Crystals of space group Amm2 that contain sulfur and their band gap, density and mean nearest-neighbour distance

Calculations with PBEsol in VASP provided the band gap, density and mean nearest-neighbour distance for the 9 crystals of space group Amm2 that contain sulfur in the following table. Mean atomic masses were obtained from the formulas, not from the calculations.

| crystal | band gap (eV) | density (g/cm³) | mean atomic mass (u) | mean nearest-neighbour distance (Å) |
|---|---|---|---|---|
| ZnCdS2O8 | 3.144 | 4.3 | 30.8 | 1.586 |
| AgGaS2 | 0.000 | 5.3 | 60.4 | 2.430 |
| MgHg3Se2S2 | 0.000 | 6.6 | 106.0 | 2.541 |
| AuSbSeS | 0.000 | 8.4 | 107.4 | 2.639 |
| Mg3ZnTeSe2S | 0.784 | 3.7 | 57.0 | 2.519 |
| Zn2CdHg5Se4S4 | 0.000 | 6.9 | 105.6 | 2.475 |
| MgZn3Se2S2 | 1.666 | 4.3 | 55.3 | 2.380 |
| MgCd3Se2S2 | 1.079 | 4.7 | 72.9 | 2.525 |
| CsNbS3 | 0.984 | 3.8 | 64.4 | 2.511 |

There is a tendency for the mean atomic mass to be higher where the mean nearest-neighbour distance is larger. This does not hold for Mg3ZnTeSe2S and Zn2CdHg5Se4S4. The mean nearest-neighbour distance of Mg3ZnTeSe2S is larger (2.519 Å against 2.475 Å), while its mean atomic mass is lower (57.0 u against 105.6 u). Among these crystals, the largest mean nearest-neighbour distance belongs to AuSbSeS, at 2.639 Å, and the smallest to ZnCdS2O8, at 1.586 Å. Down one group of the periodic table, with all else unchanged, the mean nearest-neighbour distance increases at every step: MgZn3Se2S2 2.380 Å, MgCd3Se2S2 2.525 Å, MgHg3Se2S2 2.541 Å. Although the mean nearest-neighbour distance of MgHg3Se2S2 (2.541 Å) is close to that of MgCd3Se2S2 (2.525 Å), their mean atomic mass differs clearly, at 106.0 u and 72.9 u.